Table of density and maximum zone-centre phonon frequency without LO shift, crystals of space group Cmmm

The table below lists density and maximum zone-centre phonon frequency without LO shift for 9 crystals of space group Cmmm, calculated with MACE-MPA-0 in MACE.

<table>
<tr><th>crystal</th><th>density (g/cm³)</th><th>max. phonon at Γ, no LO shift (cm⁻¹)</th></tr>
<tr><td>Mn2Fe2N</td><td>7.575</td><td>512.95</td></tr>
<tr><td>MnNi2Pt</td><td>11.748</td><td>264.88</td></tr>
<tr><td>AlW</td><td>11.423</td><td>265.56</td></tr>
<tr><td>Co2NiPt</td><td>12.457</td><td>249.83</td></tr>
<tr><td>Cr2MoO9</td><td>3.290</td><td>688.90</td></tr>
<tr><td>VSi</td><td>5.047</td><td>346.72</td></tr>
<tr><td>CuRh</td><td>10.239</td><td>219.79</td></tr>
<tr><td>La3Al2RuO9</td><td>6.833</td><td>743.25</td></tr>
<tr><td>LaGdRu4Si4</td><td>7.699</td><td>359.81</td></tr>
</table>

As density goes up, maximum zone-centre phonon frequency without LO shift mostly goes down: entries with a higher density usually show a lower maximum zone-centre phonon frequency without LO shift. Compare Mn2Fe2N with VSi: density 7.575 g/cm³ against 5.047 g/cm³, so Mn2Fe2N has the higher density. Its maximum zone-centre phonon frequency without LO shift, 512.95 cm⁻¹, is still higher than the 346.72 cm⁻¹ of VSi. Of all entries, Co2NiPt has the highest density, at 12.457 g/cm³. Cr2MoO9 has the lowest, at 3.290 g/cm³.